Calculations with vdW-DF3-opt2 in Quantum ESPRESSO supplied the density and mean nearest-neighbour distance shown here for 6 crystals that contain cobalt. Unlike the other columns, the mean atomic mass comes directly from the formula, not from calculation.

| crystal | structure | density (g/cm³) | mean atomic mass (u) | mean nearest-neighbour distance (Å) |
|---|---|---|---|---|
| CoCuO2 | R-3m | 6.5 | 38.62 | 1.8645 |
| Co2CuPtO4 | P2/c | 9.1 | 55.06 | 1.9070 |
| CoPtO2 | R-3m | 11.5 | 71.50 | 1.9253 |
| CoSiGe | P4/nmm | 6.4 | 53.22 | 2.3586 |
| Al3Co4SiGe4 | I-42m | 6.1 | 52.94 | 2.3955 |
| GaCo | CsCl type | 9.2 | 64.33 | 2.4696 |

- Across the table, density mostly increases along with mean atomic mass, so a higher mean atomic mass tends to mean a higher density.
- Consider CoSiGe and CoCuO2. Although the mean atomic mass of CoSiGe is higher (53.22 u against 38.62 u), its density is lower: 6.4 g/cm³ against 6.5 g/cm³.
- Averaged over the 3 crystals that contain oxygen, the density is 9.0 g/cm³. For the rest, it is 7.2 g/cm³.